## Computed effective hole mass and density for a set of crystals that contain antimony

For 7 crystals that contain antimony we collect here the effective hole mass and density, obtained from calculations with PBE in GPAW.

```
crystal      structure  hole mass (mₑ)  density (g/cm³)
Al6Sb2As3P          Cm           0.240            3.645
Cs2AgSbBr6       Fm-3m           0.378            4.402
Al2Ga2SbAs3      P-4m2           0.109            4.421
CdSb2           Pna2_1           0.358            5.361
Cd4B3SbO10          Cm           2.482            5.536
CuSbSe2           Pnma           1.080            5.799
B8BiSb3As4       I-4m2           0.212            6.112
```

The density spans a range from 3.645 g/cm³ for Al6Sb2As3P to 6.112 g/cm³ for B8BiSb3As4. The effective hole mass does not follow the density in any recognisable way across this set. It should be kept in mind that some of these crystals exist only on paper. The calculations do not show whether each of them can actually be made.